**Crystals with the Heusler structure: net spin moment per atom and Fermi velocity**

The table lists the net spin moment per atom and Fermi velocity of 6 crystals with the Heusler structure, calculated with revPBE in SIESTA. The calculations used crystal structures that had been relaxed with PBEsol. Unlike the other columns, the mean atomic mass was derived from the formula.

| crystal | net moment per atom (μB) | mean atomic mass (u) | mean Fermi velocity (×10⁵ m/s) |
|---|---|---|---|
| VNi2Sn | 0.30 | 71.76 | 1.9 |
| MnNi2Sn | 1.02 | 72.76 | 4.7 |
| FeRu2Sn | 1.04 | 94.17 | 3.8 |
| VFeRu2 | 1.05 | 77.23 | 3.1 |
| FeRu2Pb | 1.06 | 116.30 | 3.9 |
| TaFeRu2 | 1.13 | 109.73 | 3.7 |

TaFeRu2 has the largest net spin moment per atom of all entries, 1.13 μB, while VNi2Sn has the smallest net spin moment per atom, 0.30 μB. With some exceptions, the crystals with a higher mean atomic mass are also those with a larger net spin moment per atom.

FeRu2Sn and VFeRu2 do not follow this trend. FeRu2Sn has the higher mean atomic mass (94.17 u against 77.23 u), but its net spin moment per atom is smaller (1.04 μB against 1.05 μB). Averaged over the 3 crystals that contain tin, the net spin moment per atom is 0.79 μB, while the other crystals give a mean of 1.08 μB.